# Calculated volume per atom, density, maximum atomic spin moment and Fermi velocity of crystals of three elements

For 9 crystals of three elements, the volume per atom, density, maximum atomic spin moment and Fermi velocity were computed with PBEsol in Quantum ESPRESSO, and the results appear in the table.

```
crystal            volume per atom (Å³)  density (g/cm³)  max. spin moment of an atom (μB)  mean Fermi velocity (×10⁵ m/s)
VMnAs2 (P-3m1)                     14.9              7.1                             2.401                           2.695
Co2PdGe (Heusler)                  12.2             10.1                             1.277                           2.748
FeRh2Sn (Heusler)                  14.7             10.8                             3.124                           1.864
MnNi2Pt (Pmm2)                     12.3             12.4                             3.366                           2.445
Fe2NiPt (Pmm2)                     12.2             12.5                             2.711                           3.012
MnNiPt (P3m1)                      13.1             13.1                             3.310                           3.144
Ni2SeO (P4/mmm)                    12.1              7.3                             0.000                           4.578
CrAlRu2 (Heusler)                  12.9              9.1                             1.194                           1.864
CrRu2Si (Heusler)                  12.5              9.3                             2.019                           1.339
```

The maximum atomic spin moment ranged from 0.000 μB for Ni2SeO to 3.366 μB for MnNi2Pt. Broadly, the crystals with the higher densities were also those with the larger maximum atomic spin moments.

Not every pair followed this tendency. Co2PdGe had the higher density (10.1 g/cm³ against 7.1 g/cm³ for VMnAs2), yet its maximum atomic spin moment was smaller: 1.277 μB against 2.401 μB. The 3 crystals that contain platinum had a mean maximum atomic spin moment of 3.129 μB, the rest one of 1.669 μB.